## Density and mean nearest-neighbour distance of crystals of space group Pmm2 from calculation

The following table reports calculated density and mean nearest-neighbour distance for 14 crystals of space group Pmm2, obtained with GFN1-xTB in tblite 0.8.0. The column for the mean atomic mass contains values derived from the chemical formulae, not from the calculations.

| crystal | density (g/cm³) | mean atomic mass (u) | mean nearest-neighbour distance (Å) |
|---|---|---|---|
| Ru11Mo | 11.5 | 100.64 | 2.69 |
| AlGa3SbP3 | 4.0 | 56.35 | 2.44 |
| Al5GaAs3P3 | 3.3 | 43.53 | 2.39 |
| Ge7Sn | 5.2 | 78.39 | 2.50 |
| ZrW3Se8 | 8.8 | 106.21 | 2.55 |
| In4AsN3 | 6.3 | 72.03 | 2.27 |
| GaB7P4N4 | 2.6 | 20.33 | 1.61 |
| VW2MoS8 | 6.4 | 64.25 | 2.39 |
| Al3Ga3AsP5 | 3.3 | 43.33 | 2.41 |
| Al5InP6 | 2.7 | 36.30 | 2.41 |
| Ga3InAs4 | 5.3 | 77.96 | 2.48 |
| Al2AsP | 3.1 | 39.96 | 2.39 |
| Al4SbP3 | 3.0 | 40.33 | 2.39 |
| NbWMo2Se8 | 8.0 | 91.70 | 2.54 |

The mean nearest-neighbour distance ranges from 1.61 Å for GaB7P4N4 to 2.69 Å for Ru11Mo. The mean nearest-neighbour distance and the mean atomic mass are positively correlated: where the mean nearest-neighbour distance is larger, the mean atomic mass is usually higher too. For Al5InP6 and In4AsN3 the trend is reversed: Al5InP6 has the larger mean nearest-neighbour distance of the two (2.41 Å against 2.27 Å), while its mean atomic mass is lower (36.30 u against 72.03 u).